Calculated bulk modulus, elastic constant C33 and elastic constant C13 for crystals that contain calcium

The numbers in this table are calculated, not measured: bulk modulus, elastic constant C33 and elastic constant C13 for 15 crystals that contain calcium, from PBEsol runs in the unnamed plane-wave code.

| crystal | structure | bulk modulus (GPa) | C33 (GPa) | C13 (GPa) |
|---|---|---|---|---|
| CaSnO2 | P4mm | 34 | 23.41 | 18.76 |
| Ca6As3P | R-3m | 40 | 69.89 | 28.45 |
| Ca2In3As3 | P4mm | 44 | 60.76 | 25.38 |
| CaCd2 | P6_3/mmc | 48 | 104.50 | 25.94 |
| CaLiP | P-62m | 53 | 127.36 | 28.50 |
| CaPb3Se2S2 | P4/mmm | 57 | 139.02 | 15.76 |
| CaInAsO | P6_3mc | 60 | 82.01 | 36.55 |
| Ca2AuBrO2 | R-3m | 62 | 112.52 | 37.32 |
| Ca3Ag3SbP2 | P-62m | 70 | 120.74 | 41.92 |
| Ca3MgC4N8 | R-3m | 79 | 236.36 | 57.27 |
| Ca3HgO4 | P4/mmm | 118 | 206.97 | 76.23 |
| CaCuO2 | P4/mmm | 135 | 191.46 | 33.93 |
| CaB3C3 | R3m | 142 | 240.55 | 180.79 |
| BaCaSn2O6 | P4/mmm | 156 | 302.52 | 82.34 |
| CaPt6B2 | P6/mmm | 187 | 433.62 | 104.33 |

The bulk modulus runs from 34 GPa for CaSnO2 up to 187 GPa for CaPt6B2. There is a general tendency for a higher bulk modulus to come with a higher elastic constant C33.

Compare CaInAsO with CaLiP: bulk modulus is 60 GPa and 53 GPa, elastic constant C33 is 82.01 GPa and 127.36 GPa. So CaInAsO has the higher bulk modulus but the lower elastic constant C33. On average, the bulk modulus is 48 GPa for the 3 crystals that contain arsenic and 95 GPa for the others.